## Table: defect formation energy and density of states near the Fermi level for point defects in crystals that contain zirconium

The table below gives the defect formation energy and density of states near the Fermi level of 15 point defects in crystals that contain zirconium, all calculated with r2SCAN in GPAW.

| crystal | crystal structure | defect | defect formation energy (eV) | DOS within 0.4 eV of the Fermi level (states/eV per atom) |
|---|---|---|---|---|
| ZrV2 | cubic Laves | Zr-on-V antisite, cell of 24 atoms | 0.7 | 1.636 |
| Zr2TaC | P6_3/mmc | Ta interstitial, cell of 33 atoms | 1.8 | 0.621 |
| ZrW2 | cubic Laves | Zr-on-W antisite, cell of 24 atoms | 1.6 | 0.529 |
| ZrRuP | P-62m | P-on-Ru antisite, cell of 27 atoms | 1.3 | 0.446 |
| ZrSi | Pnma | Zr vacancy, cell of 31 atoms | 4.1 | 0.379 |
| ZrHfTiN3 | P3m1 | N vacancy (next to 3 Ti and 3 Zr), cell of 23 atoms | 3.3 | 0.375 |
| ZrCuSi2 | P4/nmm | Zr vacancy, cell of 31 atoms | 5.0 | 0.366 |
| ZrTi4N5 | C2/m | Ti vacancy (site 2 of 2), cell of 29 atoms | 2.9 | 0.323 |
| Zr2Ti3N5 | C2/m | Zr vacancy, cell of 29 atoms | 2.6 | 0.306 |
| ZrTiCN | R3m | N-on-C antisite, cell of 28 atoms | -1.8 | 0.298 |
| ZrTa2C3 | P-3m1 | C vacancy (next to 3 Ta and 3 Zr), cell of 23 atoms | 1.4 | 0.295 |
| ZrNbC2 | R-3m | C vacancy, cell of 27 atoms | 0.7 | 0.274 |
| ZrAl3 | I4/mmm | H interstitial, cell of 33 atoms | 0.4 | 0.244 |
| ZrAs2 | Pnma | As vacancy (8-fold site), cell of 23 atoms | -0.4 | 0.212 |
| ZrB2 | P6/mmm | N interstitial, cell of 25 atoms | 3.6 | 0.162 |

The Zr-on-V antisite in ZrV2 has the highest density of states near the Fermi level in the table (1.636 states/eV per atom). The lowest density of states near the Fermi level belongs to the N interstitial in ZrB2 (0.162 states/eV per atom). In this table the defect formation energy and the density of states near the Fermi level show no clear relation.

All defects here are neutral. Their energies refer to atoms exchanged with the pure elements.